Effective electron mass and volume per atom for a set of crystals that contain selenium

Below are the effective electron mass and volume per atom of 13 crystals that contain selenium. They come from r2SCAN+D3(BJ) calculations in the unnamed code.

```
crystal      structure  electron mass (mₑ)  volume per atom (Å³)
HfSn3Se2S6        C2/m               0.516                  23.8
ZnCd3Te2Se2       Cmm2               0.098                  29.7
Ga12Te9Se2S       P31m               0.177                  28.7
MoTeSe             R3m               0.594                  22.8
Sn4SeS7           P3m1               0.470                  23.5
H4SeC7            Pbca               2.531                  11.3
TaCu3Se4         P-43m               1.043                  22.0
Mg2ZnCdSe4          Pm               0.179                  25.6
Ag2SnSeS2       Cmc2_1               0.092                  25.1
Zn2SeS           P-4m2               0.165                  20.8
TiSnSe2S2         P3m1               0.695                  22.7
Hf4PtSe8S2        P3m1               0.523                  23.9
Cd4Te2SeS         P3m1               0.102                  30.5
```

For effective electron mass, H4SeC7 stands at the top with 2.531 mₑ. Ag2SnSeS2 stands at the bottom with 0.092 mₑ. Crystals with a larger volume per atom tend to have a smaller effective electron mass. Compare Hf4PtSe8S2 with Zn2SeS. The volume per atom of Hf4PtSe8S2 is larger, at 23.9 Å³ against 20.8 Å³. But its effective electron mass is larger, at 0.523 mₑ against 0.165 mₑ.